**Computed density, formation energy and mean nearest-neighbour distance of crystals that contain palladium**

This memo covers 10 crystals that contain palladium. For each one the table gives density, formation energy and mean nearest-neighbour distance, as calculated with PET-OMat-S in UPET.

| crystal | density (g/cm³) | formation energy (eV/atom) | mean nearest-neighbour distance (Å) |
|---|---|---|---|
| Pd3Pt2Si3Ge2 (P3m1) | 9.06 | -0.22 | 2.4673 |
| MnFeNi5Pd (Amm2) | 8.97 | -0.10 | 2.4958 |
| MnPd (P-3m1) | 10.27 | 0.00 | 2.4982 |
| Ni5PdSn2 (Pmm2) | 9.76 | -0.20 | 2.5919 |
| CoNiPd2 (Cmmm) | 10.38 | 0.05 | 2.6366 |
| MnFePdPt (Pmmm) | 11.90 | -0.20 | 2.6897 |
| Zr2FePd3 (R-3m) | 9.14 | -0.44 | 2.7068 |
| LaPd2Sb2 (P4/nmm) | 8.49 | -0.89 | 2.8220 |
| Ag5Pd3 (I4/mmm) | 10.63 | -0.07 | 2.8619 |
| CsRbHgPdI6 (I-4m2) | 4.85 | -0.89 | 2.9983 |

For formation energy, the mean is -0.08 eV/atom across the 3 crystals that contain nickel and -0.39 eV/atom across the others. In most cases a higher formation energy goes along with a higher density. MnPd goes against this: its formation energy is higher than that of MnFePdPt (0.00 eV/atom against -0.20 eV/atom), yet its density is lower (10.27 g/cm³ against 11.90 g/cm³).